## Calculated heat capacity at 300 K, entropy at 298 K, Grüneisen parameter and mean nearest-neighbour distance of crystals of space group P3m1

For 11 crystals of space group P3m1, we calculated the heat capacity at 300 K, entropy at 298 K, Grüneisen parameter and mean nearest-neighbour distance with PET-OMAD-S in UPET, and the results are collected in the table below.

```json
[
  {"crystal": "MgZnTe2", "isobaric heat capacity at 300 K (J/(K·mol of atoms))": 23.78, "entropy at 298 K (J/(K·mol of atoms))": 40, "Grüneisen parameter at 300 K": 0.40, "mean nearest-neighbour distance (Å)": 2.6727},
  {"crystal": "AlGa2Sb3", "isobaric heat capacity at 300 K (J/(K·mol of atoms))": 23.56, "entropy at 298 K (J/(K·mol of atoms))": 37, "Grüneisen parameter at 300 K": 0.64, "mean nearest-neighbour distance (Å)": 2.6489},
  {"crystal": "MgZnBeTe3", "isobaric heat capacity at 300 K (J/(K·mol of atoms))": 23.06, "entropy at 298 K (J/(K·mol of atoms))": 36, "Grüneisen parameter at 300 K": 0.75, "mean nearest-neighbour distance (Å)": 2.5557},
  {"crystal": "Al2InAs3", "isobaric heat capacity at 300 K (J/(K·mol of atoms))": 22.83, "entropy at 298 K (J/(K·mol of atoms))": 32, "Grüneisen parameter at 300 K": 0.46, "mean nearest-neighbour distance (Å)": 2.4827},
  {"crystal": "AlGa2As3", "isobaric heat capacity at 300 K (J/(K·mol of atoms))": 23.02, "entropy at 298 K (J/(K·mol of atoms))": 32, "Grüneisen parameter at 300 K": 0.60, "mean nearest-neighbour distance (Å)": 2.4532},
  {"crystal": "Si3Sn", "isobaric heat capacity at 300 K (J/(K·mol of atoms))": 21.47, "entropy at 298 K (J/(K·mol of atoms))": 27, "Grüneisen parameter at 300 K": 0.39, "mean nearest-neighbour distance (Å)": 2.4175},
  {"crystal": "AlGa2P3", "isobaric heat capacity at 300 K (J/(K·mol of atoms))": 21.58, "entropy at 298 K (J/(K·mol of atoms))": 25, "Grüneisen parameter at 300 K": 0.52, "mean nearest-neighbour distance (Å)": 2.3571},
  {"crystal": "Ga3P2N", "isobaric heat capacity at 300 K (J/(K·mol of atoms))": 21.30, "entropy at 298 K (J/(K·mol of atoms))": 25, "Grüneisen parameter at 300 K": 0.95, "mean nearest-neighbour distance (Å)": 2.1522},
  {"crystal": "BaAlGeH", "isobaric heat capacity at 300 K (J/(K·mol of atoms))": 19.39, "entropy at 298 K (J/(K·mol of atoms))": 28, "Grüneisen parameter at 300 K": 1.33, "mean nearest-neighbour distance (Å)": 2.1498},
  {"crystal": "InBP2", "isobaric heat capacity at 300 K (J/(K·mol of atoms))": 20.26, "entropy at 298 K (J/(K·mol of atoms))": 23, "Grüneisen parameter at 300 K": 0.62, "mean nearest-neighbour distance (Å)": 2.1214},
  {"crystal": "TaSiC2", "isobaric heat capacity at 300 K (J/(K·mol of atoms))": 17.03, "entropy at 298 K (J/(K·mol of atoms))": 16, "Grüneisen parameter at 300 K": 0.74, "mean nearest-neighbour distance (Å)": 1.9523}
]
```

At 23.78 J/(K·mol of atoms), the heat capacity at 300 K of MgZnTe2 is the highest in the table. That of TaSiC2, 17.03 J/(K·mol of atoms), is the lowest. Crystals with a larger mean nearest-neighbour distance tend to have a higher heat capacity at 300 K as well. For Al2InAs3 and AlGa2As3, the trend does not hold: the mean nearest-neighbour distance is 2.4827 Å for Al2InAs3 and 2.4532 Å for AlGa2As3, whereas the heat capacity at 300 K is 22.83 J/(K·mol of atoms) and 23.02 J/(K·mol of atoms), respectively, so the heat capacity at 300 K of Al2InAs3 is lower.